Calculated data: maximum zone-centre phonon frequency without LO shift and band gap of 12 crystals of space group P4mm. Method: PBE. Program: SIESTA.

\begin{tabular}{lrr}
\hline
crystal & max. phonon at Γ, no LO shift (cm⁻¹) & band gap (eV) \\
\hline
TiAlIrRu & 400.82 & 0.00 \\
SrHfSb2Se2 & 176.14 & 0.00 \\
NiPdSi2 & 373.89 & 0.00 \\
SrHfSb2Te2 & 146.74 & 0.00 \\
YPd3Ge & 280.27 & 0.00 \\
NiIrSi2 & 394.19 & 0.00 \\
LuYAu2Bi4 & 130.77 & 0.00 \\
YSc2InN4 & 592.02 & 0.41 \\
ZrTiSn2O6 & 827.66 & 1.18 \\
KNbSO2 & 491.68 & 1.58 \\
BaTiO3 & 558.69 & 1.75 \\
CaZrO3 & 589.60 & 3.45 \\
\hline
\end{tabular}

Maximum zone-centre phonon frequency without LO shift ranges from 130.77 cm⁻¹ for LuYAu2Bi4 to 827.66 cm⁻¹ for ZrTiSn2O6. A higher maximum zone-centre phonon frequency without LO shift mostly goes with a larger band gap in this table. An example that breaks the trend is YSc2InN4, whose maximum zone-centre phonon frequency without LO shift of 592.02 cm⁻¹ is higher than the 491.68 cm⁻¹ of KNbSO2, but whose band gap of 0.41 eV is smaller than the 1.58 eV of KNbSO2. YSc2InN4 and CaZrO3 have nearly the same maximum zone-centre phonon frequency without LO shift, 592.02 cm⁻¹ and 589.60 cm⁻¹. Their band gap differs clearly: 0.41 eV for YSc2InN4, 3.45 eV for CaZrO3. Mean maximum zone-centre phonon frequency without LO shift: 616.91 cm⁻¹ for the 4 crystals that contain oxygen, 311.86 cm⁻¹ for the rest.